**Calculated values of ionisation energy, band gap and electron affinity for films with (100) faces**

The ionisation energy, band gap and electron affinity of 8 films with (100) faces are listed in the table below. All values were calculated with PBE+D3 in SIESTA 5.4.2. Prior to these calculations, the structures were relaxed with PBE.

| crystal | crystal structure | film | ionisation energy (eV) | band gap (eV) | electron affinity (eV) |
|---|---|---|---|---|---|
| CaLaAlO4(100) | I4mm | 7.5 Å | 4.734 | 3.6 | 1.102 |
| Zn4CdSe4S(100) | Imm2 | 4.1 Å | 5.976 | 2.7 | 3.293 |
| ZnCd2Te3(100) | I-4m2 | 4.6 Å | 5.361 | 2.2 | 3.159 |
| Ga2O3(100) | C2/m | 6.1 Å | 6.996 | 2.0 | 5.007 |
| AlIn4P5(100) | Imm2 | 8.3 Å | 5.278 | 1.5 | 3.808 |
| AlGa4P5(100) | I-4 | 13.1 Å | 4.548 | 1.2 | 3.317 |
| Mg2SiSnN4(100) | I-4 | 4.7 Å | 4.260 | 0.7 | 3.524 |
| GaIn2P3(100) | I-4m2 | 6.1 Å | 5.121 | 0.5 | 4.577 |

The band gap is largest for CaLaAlO4(100) (3.6 eV) and smallest for GaIn2P3(100) (0.5 eV). Across the table, a larger electron affinity mostly coincides with a smaller band gap. One deviation is seen for Ga2O3(100) compared with Mg2SiSnN4(100): the electron affinity is larger for Ga2O3(100) (5.007 eV) than for Mg2SiSnN4(100) (3.524 eV), whereas the band gap of Ga2O3(100) (2.0 eV) is larger than that of Mg2SiSnN4(100) (0.7 eV).